## The work function, density of states near the Fermi level and net spin moment per atom of films that contain cobalt, as calculated

All values in the table come from PBEsol calculations in SIESTA, and they cover the work function, density of states near the Fermi level and net spin moment per atom of 19 films that contain cobalt. Before these calculations, I relaxed the structures with PBE.

| crystal | crystal structure | film | work function (eV) | DOS within 0.2 eV of the Fermi level (states/eV per atom) | net moment per atom (μB) |
|---|---|---|---|---|---|
| CoRh(10-10) | R-3m | 6.1 Å | 4.43 | 1.64 | 1.3 |
| CoNiRu(11-20) | P3m1 | 6.5 Å | 4.32 | 1.54 | 0.8 |
| CoNiSi(110) | half-Heusler | 5.7 Å | 4.44 | 1.47 | 0.5 |
| Fe3CoNi2(010) | C2/m | 3.6 Å | 4.45 | 1.39 | 2.0 |
| Co2Rh(10-10) | CdI2 type | 6.8 Å | 4.41 | 1.38 | 1.4 |
| CoNiCu(110) | I4mm | 5.3 Å | 4.64 | 1.29 | 0.8 |
| Co2PdPt(110) | Pmmm | 8.7 Å | 5.03 | 1.28 | 1.2 |
| AlCo2Cu2(001) | I4/mmm | 7.3 Å | 4.41 | 1.24 | 0.3 |
| CoCu(11-20) | WC type | 3.7 Å | 4.26 | 1.19 | 0.9 |
| Fe2CoCu(110) | Pmmm | 4.2 Å | 4.76 | 1.15 | 1.9 |
| BeCo(110) | CsCl type | 11.0 Å | 4.92 | 1.04 | 0.3 |
| CoNi2Cu3(110) | Pmmm | 6.2 Å | 4.99 | 0.97 | 0.5 |
| AlCoAg(11-20) | P3m1 | 5.6 Å | 4.03 | 0.96 | 0.5 |
| Fe2Co2NiPt(110) | P4/mmm | 6.1 Å | 4.89 | 0.95 | 1.8 |
| Al2CoNi(110) | P4/mmm | 4.1 Å | 4.67 | 0.82 | 0.0 |
| AlFeCo2(110) | P4/mmm | 6.1 Å | 4.66 | 0.80 | 1.3 |
| FeCoB2(010) | Pmc2_1 | 11.8 Å | 4.52 | 0.74 | 0.4 |
| MnCoS2(11-20) | R-3m | 5.3 Å | 4.27 | 0.72 | 1.2 |
| Mn3Co2O5(001) | – | 11 Å, Co at the surface | 3.84 | 0.72 | 1.9 |

In terms of net spin moment per atom, the range runs from 0.0 μB for Al2CoNi(110) up to 2.0 μB for Fe3CoNi2(010). No clear link shows up between the work function and the net spin moment per atom in this set. Although CoNiSi(110) and Co2Rh(10-10) are nearly matched in work function (4.44 eV and 4.41 eV), their net spin moment per atom is quite different, 0.5 μB for CoNiSi(110) and 1.4 μB for Co2Rh(10-10).